### Computed work function and density of states near the Fermi level for a set of films that contain arsenic

The table below lists the work function and density of states near the Fermi level of 13 films that contain arsenic, calculated with PBE in the unnamed plane-wave code.

```
crystal              crystal structure                     film  work function (eV)  DOS within 0.2 eV of the Fermi level (states/eV per atom)
TiMnSbAs(11-20)                   P3m1                    3.7 Å                5.04                                                      0.486
W3AsC2(11-20)                        –   9 Å, As at the surface                4.85                                                      0.448
Ta2AsP(100)                       Imm2                   10.1 Å                4.69                                                      0.441
PtAs2(10-11)                     P-3m1                    7.8 Å                4.68                                                      0.439
Al2AsP(11-20)                     R-3m                   16.4 Å                4.67                                                      0.364
WAs2(100)                         C2/m                    8.0 Å                4.61                                                      0.690
FeMoAs2(100)                    Pmn2_1                    6.7 Å                4.50                                                      0.821
MnCuAs(010)                       Pnma                    5.5 Å                4.44                                                      0.714
HfFe2Ni2As2(001)                     –   8 Å, Fe at the surface                4.29                                                      1.012
Ta5Nb10As6N9(10-10)                  –   7 Å, As at the surface                4.24                                                      0.534
Mn4Al2SbAs(100)                      –  10 Å, As at the surface                4.20                                                      0.654
WSiAs(0001)                          –   9 Å, As at the surface                4.17                                                      0.628
SrCu4As2(10-10)                   R-3m                    6.1 Å                3.74                                                      0.364
```

Although the work function of HfFe2Ni2As2(001) (4.29 eV) is close to that of Ta5Nb10As6N9(10-10) (4.24 eV), their density of states near the Fermi level differs markedly: 1.012 states/eV per atom against 0.534 states/eV per atom. In this table, the work function and the density of states near the Fermi level show no clear relationship.